The table holds calculated volume per atom, minimum optical phonon frequency and transverse speed of sound. It covers 7 crystals of space group C2/m. The method is PBEsol, and the program is the unnamed code. The mean atomic mass is derived from the formula, not from the calculations.

| crystal | volume per atom (Å³) | min. optical phonon at Γ (cm⁻¹) | transverse speed of sound (km/s) | mean atomic mass (u) |
|---|---|---|---|---|
| Ti6C5 | 10.8 | 267.4 | 6.0 | 32 |
| HfMo2N3 | 10.4 | 129.7 | 4.4 | 69 |
| Na3Y2ScO6 | 13.0 | 119.2 | 3.8 | 32 |
| HfTa2NbC4 | 11.2 | 116.5 | 4.2 | 85 |
| Ta4NbMo | 17.2 | 110.5 | 2.1 | 152 |
| Ba5SeS4 | 32.4 | 59.5 | 2.3 | 89 |
| GeSn5Se6 | 25.5 | -38.4 | 2.3 | 95 |

The transverse speed of sound ranges from 2.1 km/s for Ta4NbMo to 6.0 km/s for Ti6C5. Where the transverse speed of sound is higher, the minimum optical phonon frequency is usually higher too. Compare GeSn5Se6 with Ta4NbMo. The transverse speed of sound of GeSn5Se6, 2.3 km/s, is higher than the 2.1 km/s of Ta4NbMo. The minimum optical phonon frequency of GeSn5Se6, -38.4 cm⁻¹, is lower than the 110.5 cm⁻¹ of Ta4NbMo. This goes against the tendency. In the phonon table, imaginary frequencies are listed with a minus sign. Any entry of this kind means the structure is not stable in this form.